We calculated the density of states near the Fermi level, distance to the site's neighbours and substitution energy of 6 point defects in crystals that contain ruthenium with LDA in VASP and list the results below.

```
crystal     crystal structure                      defect  DOS within 0.4 eV of the Fermi level (states/eV per atom)  mean distance to neighbours (Å)  substitution energy (eV)
AlRu                CsCl type  Hg-doped, cell of 32 atoms                                                        0.7                           2.6249                      3.26
MnRu2Sb               Heusler  Co-doped, cell of 32 atoms                                                        0.7                           2.6330                      0.43
Al8Cu3Ru                 C222  Li-doped, cell of 36 atoms                                                        0.4                           2.5695                      0.42
Hf2Ru2AsP                 P-6  Ge-doped, cell of 36 atoms                                                        0.5                           2.6504                      0.24
Al4Ni2AgRu             P4/mmm  Li-doped, cell of 32 atoms                                                        0.4                           2.5290                     -0.45
Sr2TiRuO6              P4/mmm  La-doped, cell of 40 atoms                                                        0.3                           2.6856                     -1.65
```

Crystals with a higher substitution energy tend to have a higher density of states near the Fermi level as well. The trend does not hold for Li-doped Al8Cu3Ru relative to Ge-doped Hf2Ru2AsP. The substitution energy is higher for Li-doped Al8Cu3Ru (0.42 eV) than for Ge-doped Hf2Ru2AsP (0.24 eV), while the density of states near the Fermi level is lower for Li-doped Al8Cu3Ru (0.4 states/eV per atom) than for Ge-doped Hf2Ru2AsP (0.5 states/eV per atom).

The defects are neutral, and their energies refer to atoms exchanged with the pure elements.